**Notes on distance to the site's neighbours and change in volume per atom of point defects in crystals that contain silicon**

Below are the distance to the site's neighbours and change in volume per atom for 15 point defects in crystals that contain silicon. All values are my own calculations, done with PBE in VASP.

| crystal | crystal structure | defect | mean distance to neighbours (Å) | change in volume (%) |
|---|---|---|---|---|
| Si5GeN8 | R-3m | Sb-doped, cell of 28 atoms | 2.076 | 5.42 |
| SiSnC2 | P6_3mc | P-doped, cell of 32 atoms | 2.351 | 3.52 |
| SiGe2Sn | R3m | 25% Bi | 2.765 | 2.38 |
| LaRuSi | P4/nmm | Sb-doped, cell of 24 atoms | 2.674 | 2.01 |
| MgSiN2 | Pna2_1 | Au-doped, cell of 32 atoms | 2.283 | 1.55 |
| Si7Ge3 | Cm | 11.1% In | 2.585 | 1.47 |
| SiGe | zinc blende | Sb-doped, cell of 32 atoms | 2.605 | 1.42 |
| HfSi2N4 | Cc | C-doped, cell of 28 atoms | 1.859 | 1.24 |
| ZnSiAs2 | R3m | 25% Ga | 2.489 | 1.12 |
| NbNiSi | half-Heusler | Hf-doped, cell of 24 atoms | 2.481 | 0.67 |
| Si2Ge3SnN8 | Pm | Ga-doped, cell of 28 atoms | 1.891 | 0.65 |
| Si3C | R-3m | N-doped, cell of 32 atoms | 2.043 | 0.15 |
| Hf2SiGeO8 | I-4 | Nb-doped, cell of 24 atoms | 2.185 | −0.77 |
| IrRuSi4 | P4/mmm | Fe-doped, cell of 24 atoms | 2.324 | −1.84 |
| RuSi | P2_13 | 25% Fe | 2.663 | −3.84 |

I get the largest distance to the site's neighbours for SiGe2Sn with 25% Bi, at 2.765 Å, and the smallest distance to the site's neighbours for C-doped HfSi2N4, at 1.859 Å. The distance to the site's neighbours and the change in volume per atom do not appear to be related in any clear way here. Taking only the 4 crystals that contain nitrogen, I get a mean distance to the site's neighbours of 2.027 Å, against 2.470 Å for all other entries. P-doped SiSnC2 and Fe-doped IrRuSi4 have nearly the same distance to the site's neighbours (2.351 Å and 2.324 Å) but clearly different changes in volume per atom: 3.52 % and −1.84 %.